**Computed work function and density of states near the Fermi level of films that contain hafnium**

Below are the work function and density of states near the Fermi level of 9 films that contain hafnium, all calculated with r2SCAN in the unnamed code.

```
crystal         crystal structure                     film  work function (eV)  DOS within 0.2 eV of the Fermi level (states/eV per atom)
HfPtGe2(010)               Pmn2_1                   11.5 Å               3.869                                                      0.499
Th3HfNi4(100)                   –  14 Å, Hf at the surface               3.241                                                      0.921
HfGaNi(10-10)               P-62m                   11.8 Å               4.053                                                      0.515
Hf4ZnAu(110)                    –   9 Å, Zn at the surface               4.140                                                      1.152
ZrHfC2(11-20)               P-6m2                    8.3 Å               3.534                                                      0.370
Hf3CN2(110)                I4/mmm                    9.2 Å               2.398                                                      0.180
HfTa3NbC5(100)                  –   9 Å, Hf at the surface               3.747                                                      0.371
Hf2Ge3Sn(100)                   –   8 Å, Sn at the surface               4.485                                                      0.557
ZrHfNbN3(010)                Imm2                    6.8 Å               2.204                                                      0.330
```

The highest density of states near the Fermi level belongs to Hf4ZnAu(110) (1.152 states/eV per atom), while Hf3CN2(110) has the lowest (0.180 states/eV per atom). Broadly speaking, a crystal with a larger work function also has a higher density of states near the Fermi level, but the pattern is not strict. HfPtGe2(010) doesn't follow this. Its work function is larger than that of Th3HfNi4(100) (3.869 eV against 3.241 eV), yet its density of states near the Fermi level, 0.499 states/eV per atom, is lower than the 0.921 states/eV per atom of Th3HfNi4(100). A mean density of states near the Fermi level of 0.307 states/eV per atom holds for the 3 crystals that contain carbon, compared with 0.662 states/eV per atom for the others.